Formation energy and volume per atom across crystals that contain indium

For 15 crystals that contain indium I calculated the formation energy and volume per atom with PBE, using Quantum ESPRESSO. The results are in the table below. Mean atomic masses are not from the calculations but from the formulas.

| crystal | formation energy (eV/atom) | volume per atom (Å³) | mean atomic mass (u) |
|---|---|---|---|
| ScIn3N4 (Pm-3m) | -0.188 | 12.72 | 56 |
| AlGa3In2N6 (Pm) | -0.352 | 12.96 | 46 |
| AlGaIn2N4 (Pmm2) | -0.180 | 13.04 | 48 |
| Ga2InN3 (Cm) | -0.225 | 13.07 | 49 |
| Ca2TaInO6 (P4/mmm) | -2.487 | 13.65 | 47 |
| AlGaIn6N8 (Cm) | -0.123 | 14.67 | 56 |
| YAlIn2N4 (I-42m) | -0.622 | 14.94 | 50 |
| Li2InNi (F-43m) | -0.207 | 15.00 | 47 |
| In3AsPN (P3m1) | 0.033 | 23.63 | 77 |
| Ga4In2As5P (Pm) | -0.304 | 25.11 | 76 |
| In2CuAgSe2S2 (C2) | -0.441 | 25.18 | 78 |
| GaIn5P6 (P3m1) | -0.248 | 25.46 | 69 |
| AlGa2InSbAs3 (R3m) | -0.245 | 26.65 | 78 |
| In5AsP4 (I-4m2) | -0.238 | 27.01 | 77 |
| Al3InSb4 (P-43m) | -0.151 | 31.55 | 85 |

The largest volume per atom in the table belongs to Al3InSb4 (31.55 Å³), the smallest to ScIn3N4 (12.72 Å³). Sorting by mean atomic mass puts the crystals roughly, but not exactly, in order of rising volume per atom. One exception is ScIn3N4: its mean atomic mass is higher than that of Li2InNi (56 u against 47 u), yet its volume per atom is smaller (12.72 Å³ against 15.00 Å³). The 7 crystals that contain nitrogen have a mean volume per atom of 15.00 Å³. The others average 23.70 Å³.

Volumes from PBE usually sit slightly above measured values, so the densities sit slightly below.